**Cadmium vacancies: calculated outward shift of the neighbours and maximum shift of a host atom**

Calculations with LAMMPS at the Stillinger-Weber level supply the outward shift of the neighbours and maximum shift of a host atom of the 17 cadmium vacancies assembled in the table.

\begin{tabular}{lrrrr}
\hline
crystal & crystal structure & defect & mean outward shift of neighbours (Å) & max. shift of a host atom (Å) \\
\hline
HgCdTe2 & P3m1 & Cd vacancy, cell of 35 atoms & -0.576 & 0.65 \\
ZnCd4Te5 & R3m & Cd vacancy (site 4 of 4), cell of 29 atoms & -0.552 & 0.56 \\
ZnCdHgSe3 & Imm2 & Cd vacancy, cell of 29 atoms & -0.516 & 0.56 \\
Cd4Te3Se & P-43m & Cd vacancy, cell of 31 atoms & -0.342 & 0.52 \\
Cd4Se3S & P-43m & Cd vacancy, cell of 31 atoms & -0.333 & 0.48 \\
Cd6SeS5 & P3m1 & Cd vacancy (site 6 of 6), cell of 35 atoms & -0.327 & 0.44 \\
ZnCdSeS & P3m1 & Cd vacancy, cell of 35 atoms & -0.305 & 0.46 \\
Zn2CdSe3 & P3m1 & Cd vacancy (site 1 of 2), cell of 47 atoms & -0.287 & 0.41 \\
Zn2Cd3TeSe4 & Imm2 & Cd vacancy (next to 2 Se and 2 Te), cell of 29 atoms & -0.174 & 0.43 \\
ZnCdSe2 & Pmc2\_1 & Cd vacancy, cell of 31 atoms & -0.155 & 0.41 \\
Zn2CdS3 & R3 & Cd vacancy (site 2 of 2), cell of 23 atoms & -0.045 & 0.07 \\
Cd6Se5S & Cm & Cd vacancy (site 4 of 6), cell of 23 atoms & 0.007 & 0.04 \\
Cd3SeS2 & P3m1 & Cd vacancy (next to 3 S and 1 Se), cell of 23 atoms & 0.013 & 0.02 \\
CdTe & I-4m2 & Cd vacancy, +0.75\% biaxial strain in the (001) plane, cell of 31 atoms & 0.015 & 0.02 \\
ZnCd5Te3Se3 & Cm & Cd vacancy (site 1 of 5), cell of 35 atoms & 0.016 & 0.15 \\
Cd2SeS & P3m1 & Cd vacancy (site 2 of 6), cell of 35 atoms & 0.035 & 0.05 \\
Cd6TeSe2S3 & Cm & Cd vacancy (site 5 of 6), cell of 35 atoms & 0.082 & 0.11 \\
\hline
\end{tabular}

At one end of the range of outward shifts of the neighbours stands the Cd vacancy in Cd6TeSe2S3 with 0.082 Å, at the other the Cd vacancy in HgCdTe2 with -0.576 Å. Taken together, the entries show the maximum shift of a host atom falling as the outward shift of the neighbours grows in most cases, so that a larger outward shift of the neighbours mostly goes with a smaller maximum shift of a host atom.

A counterexample is provided by the Cd vacancy in Cd6TeSe2S3, whose outward shift of the neighbours is larger than that of the Cd vacancy in Cd3SeS2 (0.082 Å against 0.013 Å) while its maximum shift of a host atom is larger (0.11 Å against 0.02 Å). Likewise, the Cd vacancy in ZnCd5Te3Se3 has a larger outward shift of the neighbours than the Cd vacancy in Cd6Se5S, with 0.016 Å against 0.007 Å, but its maximum shift of a host atom of 0.15 Å is nonetheless larger than that of the Cd vacancy in Cd6Se5S, which is 0.04 Å.